## Formation energy and band gap across crystals that contain sulfur

This section reports the formation energy and band gap of 6 crystals that contain sulfur. The values were computed at the PBEsol level using Quantum ESPRESSO. Unlike the other columns, the mean atomic mass comes from the formula alone.

```
crystal,structure,formation energy (eV/atom),mean atomic mass (u),band gap (eV)
Cu6SeS5,P3m1,-0.220,52,0.00
ZnCuS4,P2_1/c,-0.312,43,0.00
ScPb2PS6,Fm-3m,-0.477,68,0.00
CrCuS2,R-3m,-0.479,45,0.63
LiTaS3,Amm2,-0.832,57,0.26
Mg3ZnS4,P-6m2,-1.210,33,1.62
```

The formation energy and the band gap tend to move in opposite directions. The tendency does not hold for CrCuS2 and LiTaS3. Of the two, CrCuS2 has the higher formation energy, at -0.479 eV/atom compared with -0.832 eV/atom. Its band gap, however, is larger: 0.63 eV compared with 0.26 eV.

The band gaps obtained with PBEsol usually fall below the measured ones.